**Band gap and mean nearest-neighbour distance across single layers that contain sulfur**

This table gives band gap and mean nearest-neighbour distance for 10 single layers that contain sulfur. Calculations done in GPAW 26.7.0 at the RPBE level.

| crystal | band gap (eV) | mean nearest-neighbour distance (Å) |
|---|---|---|
| GeSeS | 0.232 | 2.511 |
| ScInS3 | 1.202 | 2.489 |
| Mo2SeS3 | 1.496 | 2.443 |
| HfPtTe2S2 | 0.152 | 2.566 |
| Re2SeS3 | 0.000 | 2.429 |
| HfSeS | 0.987 | 2.619 |
| TiS2 | 0.189 | 2.449 |
| MnBi2S4 | 0.895 | 2.710 |
| ZrSeS | 0.848 | 2.631 |
| SnTeS | 0.000 | 2.772 |

In this table, mean nearest-neighbour distance does not track band gap in any visible way.